## Computed Fermi velocity and density of states near the Fermi level for crystals of two elements

For this sheet I ran LDA calculations in PySCF 2.15.1 on 10 crystals of two elements. The table gives the resulting Fermi velocity and density of states near the Fermi level. I took the crystal structures from earlier relaxations with PBE. The column of mean atomic mass needs no calculation, since the formula determines it.

```json
[
  {"crystal": "TbTe (WC type)", "mean atomic mass (u)": 143.26, "mean Fermi velocity (×10⁵ m/s)": 0.515, "DOS within 0.2 eV of the Fermi level (states/eV per atom)": 3.94},
  {"crystal": "FeSi (NiAs type)", "mean atomic mass (u)": 41.97, "mean Fermi velocity (×10⁵ m/s)": 3.709, "DOS within 0.2 eV of the Fermi level (states/eV per atom)": 0.73},
  {"crystal": "InSi (zinc blende)", "mean atomic mass (u)": 71.45, "mean Fermi velocity (×10⁵ m/s)": 6.711, "DOS within 0.2 eV of the Fermi level (states/eV per atom)": 0.70},
  {"crystal": "ErSb (rock salt)", "mean atomic mass (u)": 144.51, "mean Fermi velocity (×10⁵ m/s)": 0.375, "DOS within 0.2 eV of the Fermi level (states/eV per atom)": 8.45},
  {"crystal": "AgTe (zinc blende)", "mean atomic mass (u)": 117.73, "mean Fermi velocity (×10⁵ m/s)": 5.619, "DOS within 0.2 eV of the Fermi level (states/eV per atom)": 0.86},
  {"crystal": "WMo (Cmme)", "mean atomic mass (u)": 139.90, "mean Fermi velocity (×10⁵ m/s)": 7.350, "DOS within 0.2 eV of the Fermi level (states/eV per atom)": 0.53},
  {"crystal": "CoRu (P-3m1)", "mean atomic mass (u)": 80.00, "mean Fermi velocity (×10⁵ m/s)": 3.684, "DOS within 0.2 eV of the Fermi level (states/eV per atom)": 1.05},
  {"crystal": "MnGa (P4/mmm)", "mean atomic mass (u)": 62.33, "mean Fermi velocity (×10⁵ m/s)": 4.892, "DOS within 0.2 eV of the Fermi level (states/eV per atom)": 0.50},
  {"crystal": "TaV (P2_1/m)", "mean atomic mass (u)": 115.95, "mean Fermi velocity (×10⁵ m/s)": 3.197, "DOS within 0.2 eV of the Fermi level (states/eV per atom)": 1.52},
  {"crystal": "AgTe (wurtzite)", "mean atomic mass (u)": 117.73, "mean Fermi velocity (×10⁵ m/s)": 4.909, "DOS within 0.2 eV of the Fermi level (states/eV per atom)": 0.76}
]
```

The Fermi velocity is highest for WMo, with 7.350 ×10⁵ m/s, and lowest for ErSb, with 0.375 ×10⁵ m/s. Crystals with a higher density of states near the Fermi level mostly have a lower Fermi velocity. The tendency does not hold for InSi and MnGa: although the density of states near the Fermi level of InSi (0.70 states/eV per atom) is higher than that of MnGa (0.50 states/eV per atom), the Fermi velocity of InSi (6.711 ×10⁵ m/s) is higher than that of MnGa (4.892 ×10⁵ m/s).